# Point defects in crystals that contain oxygen and their maximum gap near the Fermi level and change in volume per atom

We calculated the maximum gap near the Fermi level and change in volume per atom of 13 point defects in crystals that contain oxygen with r2SCAN, using VASP, and the results are listed below.

| crystal | crystal structure | defect | max. gap near the Fermi level (eV) | change in volume (%) |
|---|---|---|---|---|
| Sb2O5 | C2/c | Ti-doped, cell of 28 atoms | 1.812 | -0.226 |
| SrSiO3 | cubic perovskite | K-doped, cell of 40 atoms | 3.708 | -0.151 |
| Pb3O4 | Pbam | Ge-doped, cell of 28 atoms | 1.200 | -0.079 |
| HfSnO4 | Pmn2_1 | Ta-doped, cell of 24 atoms | 2.777 | 0.795 |
| Ba2ScNbO6 | Fm-3m | Hf-doped, cell of 40 atoms | 3.180 | 1.105 |
| Zr3N2O3 | Cmc2_1 | 25% C | 1.677 | 1.334 |
| K3TaNb2O9 | Cm | 11.1% N | 0.893 | 1.362 |
| TiSi3O8 | P2/m | 12.5% N | 1.393 | 1.841 |
| Mg2SiGeO6 | R3 | Ga-doped, cell of 40 atoms | 5.191 | 2.089 |
| MgZnO2 | C2/m | H-doped, cell of 36 atoms | 2.927 | 2.163 |
| YAlO3 | R32 | 16.7% N | 2.551 | 2.299 |
| SrTiO3 | cubic perovskite | Zr-doped, cell of 35 atoms | 2.422 | 2.679 |
| ZrTi2Pb3O9 | Pm | 11.1% N | 2.105 | 5.293 |

We do not see any clear link between change in volume per atom and maximum gap near the Fermi level for these crystals. Among these crystals, ZrTi2Pb3O9 with 11.1% N has the largest change in volume per atom (5.293 %) and Ti-doped Sb2O5 the smallest (-0.226 %). Taking only the 3 crystals that contain titanium, the mean change in volume per atom comes to 3.271 %. The rest of the table gives 1.069 %.